The table lists the minimum direct gaps of 11 crystals of three elements, calculated with r2SCAN in VASP 6.6.1. These calculations use structures previously relaxed with PBE. We take the mean atomic mass from the formula. It is not a calculation result.

| crystal | structure | mean atomic mass (u) | minimum direct gap (eV) |
|---|---|---|---|
| Pb5Te2S3 | I-4m2 | 139 | 0.79 |
| Hf3GeO8 | P-4m2 | 61 | 1.44 |
| BaMg2Sb2 | P-3m1 | 86 | 1.95 |
| Mg3CdO4 | Cm | 31 | 2.29 |
| MgZnO2 | Ama2 | 30 | 2.35 |
| ZrTi3O8 | C222 | 30 | 2.60 |
| ScAl3N4 | Pm-3m | 23 | 2.62 |
| KSbO3 | R-3 | 42 | 3.29 |
| GaAlN2 | Pmc2_1 | 31 | 3.34 |
| ZnSiO3 | R-3 | 28 | 4.50 |
| Na5LiF6 | P-3m1 | 20 | 7.05 |

In general, where the mean atomic mass is higher, the minimum direct gap is smaller. KSbO3 and MgZnO2 go the other way. KSbO3 has the higher mean atomic mass, 42 u against 30 u, and still its minimum direct gap is larger, 3.29 eV against 2.35 eV.

We see a further exception in GaAlN2 versus ZrTi3O8. The mean atomic mass of GaAlN2 is higher (31 u against 30 u for ZrTi3O8), and still the minimum direct gap of GaAlN2 is larger, at 3.34 eV against 2.60 eV. Na5LiF6 has the largest minimum direct gap in the table, at 7.05 eV, and Pb5Te2S3 the smallest, at 0.79 eV.